The gap between filled and empty levels and defect formation energy of tellurium vacancies

The table summarizes PBEsol results from VASP for the gap between filled and empty levels and defect formation energy of 13 tellurium vacancies.

```
crystal,crystal structure,defect,gap between filled and empty levels (eV),defect formation energy (eV)
MoTe2,–,"Te vacancy, sheet, cell of 35 atoms",0.875,2.07
NaSbTe2,R-3m,"Te vacancy, cell of 27 atoms",0.610,1.80
Ge2Sb4Te5Se3,–,"Te vacancy (site 1 of 5), sheet, cell of 27 atoms",0.260,1.48
HgCdTe2,P3m1,"Te vacancy (next to 3 Cd and 1 Hg), cell of 35 atoms",0.223,1.81
Zn3Cd3Te4Se2,P3m1,"Te vacancy (site 3 of 4), cell of 35 atoms",0.204,3.05
MgMnTe2,P3m1,"Te vacancy (site 6 of 6), cell of 35 atoms",0.154,3.60
GaGeTe,–,"Te vacancy, sheet, cell of 23 atoms",0.139,2.48
SnPbTeSe,R3m,"Te vacancy, cell of 27 atoms",0.000,1.70
Sn3Te2Se,P-3m1,"Te vacancy, cell of 23 atoms",0.000,2.03
ScSbTe2Se,–,"Te vacancy (next to 3 Sc), sheet, cell of 34 atoms",0.000,2.62
Ge2BiSbTe5,Cm,"Te vacancy (site 4 of 5), cell of 35 atoms",0.000,1.49
Mg3TeC,Pm-3m,"Te vacancy, cell of 39 atoms",0.000,3.07
Ge3SnTe4,Cm,"Te vacancy (site 3 of 4), cell of 31 atoms",0.000,1.61
```

Knowing the gap between filled and empty levels of a crystal here tells us little about its defect formation energy. On average, the defect formation energy comes to 1.77 eV for the 4 crystals that contain germanium and to 2.42 eV for the others. Defect energies are given for neutral defects, with atoms exchanged with the pure elements.